**Density, transverse speed of sound and shear modulus of crystals of space group P3m1**

This table covers 9 crystals of space group P3m1. Their density, transverse speed of sound and shear modulus were calculated with PBEsol using VASP. Only the formula is needed for the mean atomic mass, which is therefore not a result of the calculations.

\begin{tabular}{lrrrr}
\hline
crystal & density (g/cm³) & mean atomic mass (u) & transverse speed of sound (km/s) & shear modulus (GPa) \\
\hline
Al2BP3 & 2.5 & 26.3 & 4.7 & 55.0 \\
Hf2WCN2 & 14.3 & 96.8 & 3.6 & 184.5 \\
Al2InP2N & 3.7 & 40.8 & 3.5 & 45.1 \\
YGaO3 & 5.6 & 41.3 & 2.8 & 43.3 \\
ScAlP2 & 2.4 & 33.5 & 2.5 & 14.8 \\
CuSbS2 & 5.2 & 62.4 & 2.4 & 30.6 \\
Ge2SnS3 & 4.8 & 60.0 & 2.4 & 26.8 \\
Mg2HgAs2 & 6.2 & 79.8 & 1.8 & 19.8 \\
MgHg2Te2S & 6.4 & 118.8 & 1.4 & 13.0 \\
\hline
\end{tabular}

Crystals with a higher transverse speed of sound tend to have a higher shear modulus as well. Against the trend, ScAlP2 combines a higher transverse speed of sound than CuSbS2 (2.5 km/s versus 2.4 km/s) with a lower shear modulus (14.8 GPa versus 30.6 GPa). In this set the transverse speed of sound is highest for Al2BP3 (4.7 km/s) and lowest for MgHg2Te2S (1.4 km/s).